This table holds calculated values of the ionisation energy and band gap for 8 sheets that contain tin. The calculations were done in Quantum ESPRESSO at the LDA level.

\begin{tabular}{lrrr}
\hline
crystal & form & ionisation energy (eV) & band gap (eV) \\
\hline
ZrSnO4 & single layer & 8.3 & 2.7 \\
SnS & single layer & 4.8 & 1.1 \\
SnSe & single layer & 4.8 & 1.0 \\
SnSeS & single layer & 6.3 & 0.8 \\
PtSnSe4 & single layer & 5.6 & 0.7 \\
SnTe & single layer & 4.1 & 0.5 \\
SnSe2 & parallel, Se over Sn & 6.1 & 0.3 \\
Zr2PtSnSe8 & single layer & 5.6 & 0.3 \\
\hline
\end{tabular}

The ionisation energy ranges from 4.1 eV for SnTe up to 8.3 eV for ZrSnO4. If we compare the ionisation energy with the band gap, no consistent pattern appears for these crystals.